# Table of static permittivity, band gap and electronic permittivity for crystals that contain titanium

Below are 6 crystals that contain titanium with their static permittivity, band gap and electronic permittivity. The values come from calculations with PBEsol, run in VASP 6.6.1.

| crystal | structure | static relative permittivity | band gap (eV) | electronic relative permittivity |
|---|---|---|---|---|
| TiNiGe | half-Heusler | 28 | 0.65 | 21.7 |
| HfTiGe2O8 | Immm | 33 | 1.46 | 5.3 |
| Ti3GeO8 | P2 | 48 | 2.13 | 6.8 |
| ZrTiGe2O8 | C222 | 14 | 2.85 | 4.8 |
| SrCaTi2O6 | R3 | 18 | 3.61 | 4.7 |
| SrTiO3 | R-3 | 17 | 3.68 | 4.7 |

Of these crystals, SrTiO3 has the largest band gap, at 3.68 eV. TiNiGe has the smallest band gap, at 0.65 eV. In general, the larger the band gap, the lower the electronic permittivity. Compare Ti3GeO8 and HfTiGe2O8. The band gap is larger for Ti3GeO8 (2.13 eV) than for HfTiGe2O8 (1.46 eV). The electronic permittivity is higher for Ti3GeO8 (6.8) than for HfTiGe2O8 (5.3).

Whether every crystal here can be made is not shown by such calculations. Some exist only on paper.